## A table of crystals that contain lithium with their band gaps

For this exercise, the band gaps of 9 crystals that contain lithium were calculated with B3LYP, using Quantum ESPRESSO, and collected in the table below. We took the crystal structures as previously relaxed with PBEsol. We obtained the mean atomic mass from the formula of each crystal, not from the calculations.

| crystal | structure | band gap (eV) | mean atomic mass (u) |
|---|---|---|---|
| LiMgP | half-Heusler | 2.87 | 21 |
| Li8PH2N | I-4 | 2.93 | 9 |
| LiNbO3 | P4mm | 3.62 | 30 |
| Li4HN | I4_1/a | 3.55 | 7 |
| Na3LiH4 | Pm-3m | 5.34 | 10 |
| LiZnP | half-Heusler | 2.54 | 34 |
| LiCdP | half-Heusler | 1.78 | 50 |
| LiH | rock salt | 4.80 | 4 |
| NaLi3H4 | Pm-3m | 5.27 | 6 |

At one end of the range stood Na3LiH4, with a band gap of 5.34 eV, the largest band gap in the table. At the other end stood LiCdP, with 1.78 eV. When the crystals were compared by mean atomic mass and by band gap, a higher mean atomic mass was mostly matched by a smaller band gap. For LiNbO3 compared with Li8PH2N, the tendency was reversed. The mean atomic mass was 30 u against 9 u, while the band gap was 3.62 eV against 2.93 eV, so LiNbO3 had the higher mean atomic mass and still the larger band gap. The comparison of Na3LiH4 and Li4HN gave a further exception. For Na3LiH4 the mean atomic mass came out higher, at 10 u against 7 u, and the band gap came out larger, at 5.34 eV against 3.55 eV. Taking only the 4 crystals that contain phosphorus, we obtained a mean band gap of 2.53 eV, compared with 4.52 eV for all others.